# Table of volumes per atom for a set of crystals that contain tin

Calculations with rVV10 in the unnamed code have now been completed for 12 crystals that contain tin, and the table presents the resulting volumes per atom. The column for mean atomic mass requires no calculation, since it is determined by the formula.

| crystal | mean atomic mass (u) | volume per atom (Å³) |
|---|---|---|
| PtSn3Se8 (P-3m1) | 98.58 | 25.54 |
| Ba2ZrSnO6 (Fm-3m) | 58.06 | 14.93 |
| TiSnPb2O6 (P4mm) | 67.70 | 14.48 |
| SnPbTeSe (R3m) | 133.12 | 32.08 |
| GeSnI4 (P2/m) | 116.49 | 39.27 |
| Sn4SeS7 (P3m1) | 64.85 | 24.04 |
| SnBiSbTe4 (R-3m) | 137.12 | 34.79 |
| ReSnSe2S2 (P-3m1) | 87.83 | 22.48 |
| Ge2SnPbSe2S2 (Pm) | 86.65 | 25.56 |
| BaSnTeSe2 (R3m) | 108.32 | 32.39 |
| ZnSn3O4 (P4mm) | 60.69 | 18.10 |
| Sn3TeSe5 (R3) | 97.62 | 27.98 |

The table shows a tendency for mean atomic mass and volume per atom to increase together, though not without exceptions. This does not hold for TiSnPb2O6 and ZnSn3O4. The mean atomic mass is 67.70 u for TiSnPb2O6 and 60.69 u for ZnSn3O4, while the volume per atom is 14.48 Å³ and 18.10 Å³, so the volume per atom of TiSnPb2O6 is smaller.